### Table of gap between filled and empty levels, outward shift of the neighbours, defect formation energy and maximum shift of a host atom for oxygen vacancies

I ran PBEsol calculations in VASP on 10 oxygen vacancies to get their gap between filled and empty levels, outward shift of the neighbours, defect formation energy and maximum shift of a host atom. The table gives the results.

| crystal | crystal structure | defect | gap between filled and empty levels (eV) | mean outward shift of neighbours (Å) | defect formation energy (eV) | max. shift of a host atom (Å) |
|---|---|---|---|---|---|---|
| P2O5 | Fdd2 | O vacancy (site 2 of 3), cell of 41 atoms | 3.8 | −0.2 | 1.54 | 0.3 |
| CdCO3 | R-3c | O vacancy, cell of 29 atoms | 2.6 | −0.2 | 4.35 | 0.6 |
| ScInSi2O7 | C2 | O vacancy (site 4 of 4), cell of 32 atoms | 2.5 | −0.2 | 5.33 | 0.3 |
| Ta3SbO10 | Pm | O vacancy (site 8 of 10), cell of 27 atoms | 2.3 | 0.0 | 1.96 | 0.6 |
| MgZnO2 | Pmc2_1 | O vacancy (site 1 of 2), cell of 31 atoms | 2.2 | −0.1 | 4.79 | 0.3 |
| Ti4PbP6O24 | R-3 | O vacancy (site 2 of 4), cell of 34 atoms | 2.0 | −0.3 | 4.36 | 0.3 |
| Ga3InO6 | Cm | O vacancy (site 6 of 6), cell of 29 atoms | 1.9 | −0.1 | 4.43 | 0.3 |
| La2O3 | P-3m1 | O vacancy (6-fold site), −1% biaxial strain in the (0001) plane, cell of 29 atoms | 0.5 | 0.1 | 0.62 | 0.1 |
| ZrHf2TiO8 | Pm | O vacancy (next to 2 Hf and 1 Zr), cell of 23 atoms | 0.0 | 0.0 | 6.14 | 0.1 |
| HfTi2VO8 | P2/m | O vacancy (next to 2 Ti and 1 V), cell of 23 atoms | 0.0 | 0.2 | 4.65 | 0.2 |

In this set the outward shift of the neighbours is smallest for the O vacancy in Ti4PbP6O24 (−0.3 Å) and largest for the O vacancy in HfTi2VO8 (0.2 Å). On the whole, the outward shift of the neighbours is smaller where the gap between filled and empty levels is larger. Compare the O vacancy in P2O5 with the O vacancy in Ti4PbP6O24: the first has the larger gap between filled and empty levels (3.8 eV against 2.0 eV) and still the larger outward shift of the neighbours (−0.2 Å against −0.3 Å). A further exception appears when I compare the O vacancy in Ta3SbO10 with the O vacancy in Ga3InO6. The O vacancy in Ta3SbO10 has the larger gap between filled and empty levels of the two, 2.3 eV against 1.9 eV, yet the outward shift of the neighbours of the O vacancy in Ta3SbO10 is larger, with 0.0 Å against −0.1 Å for the O vacancy in Ga3InO6. These are neutral defects. Any atoms added or removed are exchanged with the pure elements.